### Crystals of space group P6_3/mmc: formation energy, elastic constant C12 and elastic constant C11

Below are PET-OMat-S results for 8 crystals of space group P6_3/mmc. The calculations were run in UPET and give the formation energy, elastic constant C12 and elastic constant C11 of each crystal.

```
crystal	formation energy (eV/atom)	C12 (GPa)	C11 (GPa)
RbTaBr3	-1.0195	16.87	20
TiAs	-0.9149	74.34	177
Ta3Al3C5	-0.3307	132.99	373
MgVP2	-0.5073	67.22	134
Mn2Mo	-0.1214	194.05	388
TiNb2C	-0.2915	231.65	168
Na3Sb	-0.4326	13.67	38
Nb2Al3Pt	-0.6656	81.89	285
```

The formation energy of Mn2Mo is the highest in this set, at -0.1214 eV/atom. At the other end, RbTaBr3 has a formation energy of -1.0195 eV/atom. Crystals with a higher formation energy tend to have a higher elastic constant C12. The trend is not strict. Compare Na3Sb with TiAs. The formation energy is -0.4326 eV/atom for Na3Sb and -0.9149 eV/atom for TiAs. The elastic constant C12, however, is 13.67 GPa for Na3Sb and 74.34 GPa for TiAs, so that of Na3Sb is lower.